Calculated change in volume per atom, distance to the site's neighbours and maximum atomic spin moment of point defects in crystals that contain magnesium

Using the unnamed code, the change in volume per atom, distance to the site's neighbours and maximum atomic spin moment were calculated at the r2SCAN level for 13 point defects in crystals that contain magnesium, and the values are summarised in the following table.

| crystal | crystal structure | defect | change in volume (%) | mean distance to neighbours (Å) | max. spin moment of an atom (μB) |
|---|---|---|---|---|---|
| La4MgS6O | P6_3mc | Bi-doped, cell of 48 atoms | 1.4 | 2.89 | 0.17 |
| MgSe | rock salt | Sb-doped, cell of 54 atoms | 1.6 | 2.86 | 0.32 |
| Mg2Zn3S5 | R3m | Sb-doped, cell of 40 atoms | 1.7 | 2.71 | 0.24 |
| MgCN2 | P6_3/mmc | 12.5% B | 0.3 | 1.32 | 0.18 |
| MgCu2O3 | Pmmn | Cr-doped, cell of 48 atoms | -0.4 | 1.97 | 2.50 |
| MgSnO3 | R-3 | Li-doped, cell of 40 atoms | 0.3 | 2.22 | 0.14 |
| K2MgZnF6 | Fm-3m | 14.3% Tl | 3.8 | 2.27 | 0.20 |
| Li2MgMn3O8 | R-3m | Fe-doped, cell of 28 atoms | 0.4 | 1.94 | 3.17 |
| MgO | wurtzite | 2.78% N | 0.3 | 2.05 | 0.61 |
| MgSiN2 | Pna2_1 | Se-doped, cell of 32 atoms | 5.5 | 2.31 | 0.10 |
| Mg2InSbN4 | Pmn2_1 | Au-doped, cell of 32 atoms | 1.5 | 2.30 | 0.28 |
| La2MgHfO6 | P2_1/c | 4.17% N | 0.5 | 2.33 | 0.69 |
| Mg2ZnO3 | P-3m1 | Na-doped, cell of 24 atoms | 1.5 | 2.23 | 0.17 |

In general, the change in volume per atom tends to be larger where the distance to the site's neighbours is larger. The comparison of Bi-doped La4MgS6O with K2MgZnF6 with 14.3% Tl runs counter to this trend. Although Bi-doped La4MgS6O has the larger distance to the site's neighbours of the two (2.89 Å against 2.27 Å), its change in volume per atom is smaller (1.4 % against 3.8 %). Sb-doped MgSe and Se-doped MgSiN2 likewise run against the trend, since Sb-doped MgSe has the larger distance to the site's neighbours (2.86 Å against 2.31 Å) but a smaller change in volume per atom (1.6 % against 5.5 %). The mean distance to the site's neighbours is 1.98 Å for the 3 crystals that contain nitrogen and 2.35 Å for those that do not. At 2.89 Å, the distance to the site's neighbours of Bi-doped La4MgS6O is the largest in the set. The smallest value, 1.32 Å, belongs to MgCN2 with 12.5% B. Se-doped MgSiN2 and La2MgHfO6 with 4.17% N are almost indistinguishable in distance to the site's neighbours (2.31 Å against 2.33 Å), yet their change in volume per atom differs substantially, being 5.5 % for Se-doped MgSiN2 and 0.5 % for La2MgHfO6 with 4.17% N.